Calculations with r2SCAN+rVV10 in the unnamed code provided the density, band gap and volume per atom of the 9 crystals that contain calcium listed here.

\begin{tabular}{lrrrr}
\hline
crystal & structure & density (g/cm³) & band gap (eV) & volume per atom (Å³) \\
\hline
CaMgCo4O8 & Amm2 & 5.705 & 0.996 & 8.90 \\
Sr2Ca2BiSbO & I4mm & 5.129 & 1.116 & 27.85 \\
Ca3MgCl8 & C2/m & 2.263 & 5.476 & 26.18 \\
CaMgCl4 & P2/m & 2.299 & 5.576 & 24.82 \\
Sr3CaNb2O9 & P-3m1 & 5.007 & 3.390 & 13.99 \\
CaClF & P6\_3/mmc & 2.947 & 6.179 & 17.75 \\
CaTi2SnO6 & P4mm & 4.721 & 1.286 & 12.33 \\
SrCaCd4Sb4 & C2/m & 6.023 & 0.456 & 29.35 \\
BaSrCa2Sb2O & I4mm & 4.649 & 0.938 & 28.81 \\
\hline
\end{tabular}

In general, the density is lower where the band gap is larger. Sr2Ca2BiSbO and BaSrCa2Sb2O run against this tendency. The band gap is 1.116 eV for Sr2Ca2BiSbO and 0.938 eV for BaSrCa2Sb2O, but the density of Sr2Ca2BiSbO, 5.129 g/cm³, is higher than that of BaSrCa2Sb2O, 4.649 g/cm³. The mean density is 2.503 g/cm³ for the 3 crystals that contain chlorine and 5.206 g/cm³ for all others.